Using SevenNet 0.13.0 with SevenNet-0+D3(BJ), we calculated the mean nearest-neighbour distance and density of 16 crystals of three elements. The table summarizes the values. Unlike the other columns, the mean atomic mass comes from the formula alone, not from the calculations.

```
crystal           mean atomic mass (u)  mean nearest-neighbour distance (Å)  density (g/cm³)
LiInF4 (Pbcn)                     33.0                                2.023             4.58
BaAl2O4 (P6_322)                  36.5                                1.920             4.02
MgSnN2 (P3m1)                     42.8                                2.052             5.05
SrZrO3 (I4/mcm)                   45.4                                2.207             5.34
HfTiO4 (Cm)                       48.4                                1.913             6.02
Zn5CdS6 (Amm2)                    52.6                                2.255             4.02
Ce3ZrO8 (P4/mmm)                  53.3                                2.306             6.92
YTaO4 (C2/c)                      55.6                                1.974             7.46
CaWS4 (I4_1/a)                    58.7                                2.325             4.19
ZnSnP2 (Pmn2_1)                   61.5                                2.402             4.54
PbZrO3 (P4mm)                     69.3                                2.152             7.72
MoTeS (P-3m1)                     85.2                                2.511             7.06
ZnIn2Se4 (I-42m)                  87.3                                2.522             5.39
Mo2TeSe3 (P-3m1)                  92.7                                2.569             7.27
WSeS (P6_3mc)                     98.3                                2.454             8.81
BiTeCl (P6_3mc)                  124.0                                2.997             6.34
```

Of the crystals in the table, BiTeCl has the largest mean nearest-neighbour distance, at 2.997 Å, and HfTiO4 has the smallest, at 1.913 Å. The mean atomic mass and the mean nearest-neighbour distance mostly move in the same direction. A crystal with a higher mean atomic mass usually also has a larger mean nearest-neighbour distance. Compare YTaO4 and SrZrO3: the mean atomic mass is higher for YTaO4 (55.6 u as opposed to 45.4 u), yet the mean nearest-neighbour distance of YTaO4 is smaller, at 1.974 Å against 2.207 Å. Another exception is HfTiO4 compared with LiInF4. The mean atomic mass of HfTiO4 is higher, at 48.4 u versus 33.0 u, but its mean nearest-neighbour distance (1.913 Å) is smaller than that of LiInF4 (2.023 Å).